Here we compare 15 crystals that contain selenium by their minimum direct gap and density. All values come from calculations with PBE in Quantum ESPRESSO 7.5.

\begin{tabular}{lrrr}
\hline
crystal & structure & minimum direct gap (eV) & density (g/cm³) \\
\hline
Pb4SeS3 & Pm-3m & 0.42 & 7.47 \\
Mg2Pb3Se2S3 & R3m & 0.84 & 6.29 \\
Ge3PbSe2S2 & Imm2 & 0.45 & 5.60 \\
Zn2TeSe & P3m1 & 0.43 & 5.29 \\
LiInSe2 & R-3m & 1.02 & 5.25 \\
In2CdSe4 & I-4 & 0.94 & 5.16 \\
Cd7Se2S5 & R3m & 0.54 & 4.83 \\
Be4CdSe5 & I-4m2 & 2.26 & 4.63 \\
MgSeO & R3 & 1.52 & 4.34 \\
Sn4SeS7 & R3m & 0.92 & 4.32 \\
MgZn5Se3S3 & P3m1 & 1.43 & 4.25 \\
RbLaSeO & Pmm2 & 1.13 & 4.02 \\
Mg3Cd3Se2S4 & P3m1 & 1.23 & 3.73 \\
Mg2SeS & P-4m2 & 2.74 & 2.66 \\
K2Se & antifluorite & 2.24 & 2.27 \\
\hline
\end{tabular}

The density and the minimum direct gap tend to move in opposite directions: a higher density usually comes with a smaller minimum direct gap. Compare Be4CdSe5 with RbLaSeO: the density is 4.63 g/cm³ for Be4CdSe5 and 4.02 g/cm³ for RbLaSeO, while the minimum direct gap is 2.26 eV and 1.13 eV. So the crystal with the higher density here has the larger minimum direct gap.

Another exception comes from Mg2Pb3Se2S3 and Zn2TeSe. The density of Mg2Pb3Se2S3 is higher (6.29 g/cm³ versus 5.29 g/cm³), yet Mg2Pb3Se2S3 has a larger minimum direct gap than Zn2TeSe, with 0.84 eV compared with 0.43 eV. Splitting the table, we find a mean density of 6.45 g/cm³ for the 3 crystals that contain lead and of 4.23 g/cm³ for all others. The density ranges from 2.27 g/cm³ for K2Se to 7.47 g/cm³ for Pb4SeS3.